### Crystals of two elements: maximum atomic spin moment and density

Below are r2SCAN results for 10 crystals of two elements. The calculations were run in VASP 6.6.1 and give the maximum atomic spin moment and density of each crystal.

| crystal | structure | max. spin moment of an atom (μB) | density (g/cm³) |
|---|---|---|---|
| MnIr | P4/mmm | 3.408 | 14.9 |
| CoPd3 | C2/c | 2.283 | 11.0 |
| Fe3Pb | P4mm | 2.913 | 10.3 |
| FeCo3 | Cu3Au type | 2.870 | 8.7 |
| FeCu3 | Fm-3m | 3.086 | 8.7 |
| ErS | rock salt | 2.442 | 7.9 |
| SmCd | CsCl type | 5.417 | 7.5 |
| CoO | rock salt | 2.690 | 6.7 |
| TiTe2 | Pa-3 | 1.392 | 6.1 |
| CrO | P4_2/mmc | 3.396 | 4.9 |

No clear trend links the density to the maximum atomic spin moment here. The density of MnIr is the highest in this set, at 14.9 g/cm³. At the other end, CrO has a density of 4.9 g/cm³.